# C-axis product of resistivity and mean free path and density of states near the Fermi level of crystals of three elements

Unnamed-code calculations with PBEsol gave the c-axis product of resistivity and mean free path and density of states near the Fermi level of the 18 crystals of three elements set out in the table.

| crystal | c-axis product of resistivity and mean free path (×10⁻¹⁶ Ω m²) | DOS within 0.2 eV of the Fermi level (states/eV per atom) |
|---|---|---|
| YAgSn (P6_3mc) | 117.07 | 0.17 |
| BaCuGe3 (I4mm) | 84.52 | 0.21 |
| NbMoSi4 (P4/mmm) | 51.64 | 0.24 |
| SrGa2Pt3 (P6/mmm) | 7.18 | 0.26 |
| SrSi2Sn2 (P-3m1) | 59.76 | 0.26 |
| Hf2GaC (R-3m) | 40.34 | 0.27 |
| HfMoN (P3m1) | 14.40 | 0.30 |
| TiTaC2 (R3m) | 12.97 | 0.35 |
| NiRuSi4 (P4/mmm) | 19.50 | 0.35 |
| TiAl2Pt (P4/mmm) | 18.20 | 0.37 |
| HfTaSi (P4/nmm) | 30.12 | 0.41 |
| AlNiCu (I4mm) | 7.86 | 0.45 |
| VMoC (P3m1) | 8.09 | 0.47 |
| Nb2AlC (R-3m) | 13.21 | 0.54 |
| Cu2AgRu (P4/mmm) | 6.15 | 0.61 |
| RuMoN (I-4m2) | 9.78 | 0.78 |
| HfVGe2 (P4/mmm) | 12.04 | 0.83 |
| LaCo2Ge2 (I4/mmm) | 8.74 | 0.89 |

On the whole, crystals with a higher density of states near the Fermi level have a smaller c-axis product of resistivity and mean free path. The tendency is not without exceptions. Nb2AlC goes against this: its density of states near the Fermi level is higher than that of SrGa2Pt3 (0.54 states/eV per atom against 0.26 states/eV per atom), yet its c-axis product of resistivity and mean free path is larger (13.21 ×10⁻¹⁶ Ω m² against 7.18 ×10⁻¹⁶ Ω m²). Likewise for HfVGe2 and AlNiCu, where HfVGe2 has the higher density of states near the Fermi level of the two at 0.83 states/eV per atom (against 0.45 states/eV per atom for AlNiCu) but a c-axis product of resistivity and mean free path of 12.04 ×10⁻¹⁶ Ω m², which is larger than the 7.86 ×10⁻¹⁶ Ω m² found for AlNiCu. For density of states near the Fermi level, the extremes are LaCo2Ge2 at 0.89 states/eV per atom and YAgSn at 0.17 states/eV per atom, the former being the highest and the latter the lowest in the set.